## Films with (001) faces: calculated surface energy, density of states near the Fermi level and work function

For 9 films with (001) faces, the surface energy, density of states near the Fermi level and work function given below were computed with Quantum ESPRESSO at the PBEsol level.

```
crystal        crystal structure    film  surface energy (J/m²)  DOS within 0.2 eV of the Fermi level (states/eV per atom)  work function (eV)
Pd(001)                      fcc   3.9 Å                  1.958                                                      2.105               5.237
MgAl2Cu(001)                Cmcm   3.5 Å                  1.617                                                      0.774               4.113
RuO2(001)                 rutile   6.2 Å                  1.970                                                      0.575               4.470
TiSiGe(001)                 P2/c  12.0 Å                  1.914                                                      0.572               4.757
VC(001)                rock salt  14.4 Å                  1.506                                                      0.570               4.341
Li(001)                      fcc  19.4 Å                  0.516                                                      0.493               3.126
Ni2Si(001)                  Pnma  14.0 Å                  2.334                                                      0.465               4.570
CoNiSiGe(001)             P2_1/m  17.5 Å                  1.946                                                      0.453               4.561
Al12W(001)                  Im-3  11.3 Å                  1.359                                                      0.399               4.132
```

Of all entries, Pd(001) shows the largest work function, 5.237 eV, whereas the work function of Li(001), 3.126 eV, is the smallest. The surface energy generally follows the work function, being higher in crystals whose work function is larger. One departure from the trend concerns TiSiGe(001) and RuO2(001): the work function of TiSiGe(001) is larger (4.757 eV versus 4.470 eV), yet its surface energy (1.914 J/m²) is lower than that of RuO2(001) (1.970 J/m²). Similarly, Pd(001) and Ni2Si(001) depart from the trend: although the work function of Pd(001) is larger (5.237 eV compared with 4.570 eV), its surface energy is lower (1.958 J/m² versus 2.334 J/m²).